For 15 point defects in crystals that contain nitrogen, the density of states near the Fermi level and change in volume per atom were calculated with PBE using VASP 6.6.1, and the results are collected in the table below.

| crystal | crystal structure | defect | DOS within 0.4 eV of the Fermi level (states/eV per atom) | change in volume (%) |
|---|---|---|---|---|
| Zr2HfTi2N5 | C2/m | 25% Ta | 0.41 | -1.4 |
| Zr3HfCN3 | R3m | Ta-doped, cell of 32 atoms | 0.31 | -0.9 |
| Hf4AlN3 | P6_3/mmc | 25% Si | 0.27 | -0.8 |
| ZrN | I4/mmm | V-doped, +3% biaxial strain in the (001) plane, cell of 32 atoms | 0.37 | -0.6 |
| HfTiCN | P4/mmm | V-doped, cell of 32 atoms | 0.32 | -0.5 |
| Ga2PN | P3m1 | 5.56% Si | 0.06 | -0.1 |
| NbN | NiAs type | Ta-doped, cell of 36 atoms | 0.21 | 0.0 |
| ZrHf2Ti2N5 | I4/mmm | 4% O | 0.38 | 0.1 |
| HfN | NiAs type | 12.5% Zr, −3% biaxial strain in the (0001) plane | 0.28 | 0.2 |
| VWN2 | P-6m2 | 5.56% O | 0.52 | 0.3 |
| Ti4CN3 | R-3m | 16.7% O | 0.44 | 0.6 |
| Ta2NbN3 | P-6 | 16.7% Zr | 0.12 | 1.0 |
| Al2Ga4PN5 | P3m1 | 20% O | 0.17 | 2.7 |
| TiN | rock salt | Se-doped, cell of 32 atoms | 0.44 | 5.3 |
| Zr3Ti4N7 | Immm | 25% Sn | 0.38 | 6.7 |

The change in volume per atom ranges from -1.4 % for Zr2HfTi2N5 with 25% Ta to 6.7 % for Zr3Ti4N7 with 25% Sn. No clear trend links the density of states near the Fermi level to the change in volume per atom in these results. The mean change in volume per atom is -0.6 % among the 6 crystals that contain hafnium and 1.8 % among the remainder.